**Maximum zone-centre phonon frequency without LO shift, shear modulus and bulk modulus of crystals of three elements**

The table lists the maximum zone-centre phonon frequency without LO shift, shear modulus and bulk modulus of 17 crystals of three elements, calculated with PET-MAD-S 1.6 in UPET. Unlike the other columns, the mean atomic mass needs no calculation beyond the formula.

```
crystal            max. phonon at Γ, no LO shift (cm⁻¹)  shear modulus (GPa)  bulk modulus (GPa)  mean atomic mass (u)
CaAs2C (R-3m)                                   1175.43                 5.07                  33                 50.48
SiSn2C5 (P3m1)                                  1087.83                23.73                 155                 40.70
Si3SnC4 (Pmm2)                                   852.86               152.31                 192                 31.38
AlB4P5 (R3m)                                     785.00               107.07                 141                 22.51
VTlF8 (Amm2)                                     768.02                20.02                  49                 40.73
TiWC (P3m1)                                      671.07               102.59                 242                 81.24
YSc2N3 (I4/mmm)                                  584.69               142.78                 167                 36.81
ZrCdN2 (R-3m)                                    580.27                80.56                 181                 57.91
ZrHfN2 (R3m)                                     525.24                62.83                 183                 74.43
CsLi2Cl3 (Cmcm)                                  500.75                 7.00                  12                 42.19
W3MoS12 (P4/mmm)                                 472.06                33.52                 116                 64.51
HfPtSi (Pnma)                                    391.24                84.83                 177                133.89
Al2GaAs3 (I-4m2)                                 387.63                39.84                  67                 58.08
TaMoAs3 (C2/m)                                   303.10                72.13                 108                100.33
CuAg5Sn2 (Pmm2)                                  160.26                21.97                  83                105.04
In3Cd2Ag3 (P-6m2)                                150.58                15.41                  60                111.61
Tl4Br3Cl (Cmmm)                                  107.86                 7.94                  21                136.59
```

- Where the mean atomic mass is higher, the maximum zone-centre phonon frequency without LO shift is mostly lower.
- CaAs2C and YSc2N3 do not fit. The mean atomic mass is higher for CaAs2C (50.48 u against 36.81 u), while the maximum zone-centre phonon frequency without LO shift of CaAs2C is higher (1175.43 cm⁻¹ against 584.69 cm⁻¹).
- TiWC and CsLi2Cl3 also break the trend. TiWC has the higher mean atomic mass, 81.24 u against 42.19 u, yet its maximum zone-centre phonon frequency without LO shift is higher than that of CsLi2Cl3, 671.07 cm⁻¹ against 500.75 cm⁻¹.
- Of all entries, CaAs2C has the highest maximum zone-centre phonon frequency without LO shift, at 1175.43 cm⁻¹, and Tl4Br3Cl the lowest, at 107.86 cm⁻¹.
- Averaged over the 4 crystals that contain carbon, the maximum zone-centre phonon frequency without LO shift is 946.80 cm⁻¹. For the remaining crystals it is 439.75 cm⁻¹.